The table below lists the bulk modulus, product of resistivity and mean free path, formation energy and Drude plasma energy of 7 crystals of two elements, all calculated with PBEsol in VASP 6.6.1.

\begin{tabular}{lrrrr}
\hline
crystal & bulk modulus (GPa) & resistivity × mean free path (×10⁻¹⁶ Ω m²) & formation energy (eV/atom) & Drude plasma energy (eV) \\
\hline
WMo3 (P2/m) & 291 & 6.47 & 0.00 & 8.309 \\
FeCo (CsCl type) & 215 & 7.12 & -0.03 & 6.386 \\
InPt3 (Cu3Au type) & 229 & 9.37 & -0.37 & 4.943 \\
Al3Pb (Cu3Au type) & 57 & 5.93 & 0.27 & 11.236 \\
ScAg (CsCl type) & 92 & 10.35 & -0.30 & 4.976 \\
NiIr3 (Cu3Au type) & 339 & 4.83 & 0.10 & 7.207 \\
V2C (CdI2 type) & 236 & 23.35 & -0.53 & 2.485 \\
\hline
\end{tabular}

Where the formation energy is higher, the Drude plasma energy is mostly higher too. NiIr3 and WMo3 go against this tendency. NiIr3 has the higher formation energy (0.10 eV/atom against 0.00 eV/atom), yet its Drude plasma energy is lower than that of WMo3: 7.207 eV compared with 8.309 eV. Al3Pb tops the list for formation energy with 0.27 eV/atom, while V2C comes last with -0.53 eV/atom.